The workflow computed band gap and extinction coefficient at 193 nm for 6 crystals of four elements. It used LAK as the method and VASP 6.6.1 as the program. The results are collected in the following table. Structure relaxation was done in a separate step with r2SCAN. The chemical formula alone gives the mean atomic mass. It is listed for reference, not as a calculated result.

| crystal | band gap (eV) | extinction coefficient at 193 nm | mean atomic mass (u) |
|---|---|---|---|
| Ba2TiTaO6 (Fm-3m) | 0.0 | 1.131 | 59.9 |
| Ba2TaAsO6 (Fm-3m) | 2.7 | 1.455 | 62.7 |
| BaSrSb2O6 (Cm) | 1.4 | 0.612 | 56.4 |
| BaSrBi2O6 (Cm) | 0.6 | 0.986 | 73.9 |
| Ba2TaBiO6 (R-3) | 3.2 | 1.605 | 76.1 |
| Fe4Co2SiGe (P-4m2) | 0.0 | 1.657 | 55.2 |

Knowing the mean atomic mass of a crystal in this table says little about its extinction coefficient at 193 nm. For Fe4Co2SiGe, the extinction coefficient at 193 nm is 1.657. No other crystal in the table reaches this value. At the other end, BaSrSb2O6 has the lowest extinction coefficient at 193 nm, 0.612.